### Table: formation energy and volume per atom of crystals of space group Pm-3

The table lists the formation energy and volume per atom of 9 crystals of space group Pm-3, calculated with PBE in VASP.

```
crystal  formation energy (eV/atom)  volume per atom (Å³)
Ta6HgSn                      0.1341                  18.8
Ta6SnPb                      0.1340                  19.1
TiW7                         0.0854                  16.4
Ta6SnSb                     -0.0628                  18.7
Hf6GaPb                     -0.0756                  21.4
PtIrMo6                     -0.0965                  15.6
V6FeGe                      -0.2417                  13.0
V6PdSi                      -0.2823                  13.5
V6AlP                       -0.3848                  13.1
```

There is a positive tendency: where the formation energy is higher, the volume per atom is usually larger. Compare Ta6HgSn and Hf6GaPb: the formation energy is 0.1341 eV/atom for Ta6HgSn and -0.0756 eV/atom for Hf6GaPb, so Ta6HgSn has the higher formation energy. Its volume per atom is nevertheless smaller, at 18.8 Å³ against 21.4 Å³. The volume per atom ranges from 13.0 Å³ for V6FeGe to 21.4 Å³ for Hf6GaPb. Splitting the table, the 3 crystals that contain vanadium give a mean volume per atom of 13.2 Å³ and the others a mean of 18.3 Å³.

With PBE, densities usually come out slightly too low, because the calculated volumes are slightly larger than measured.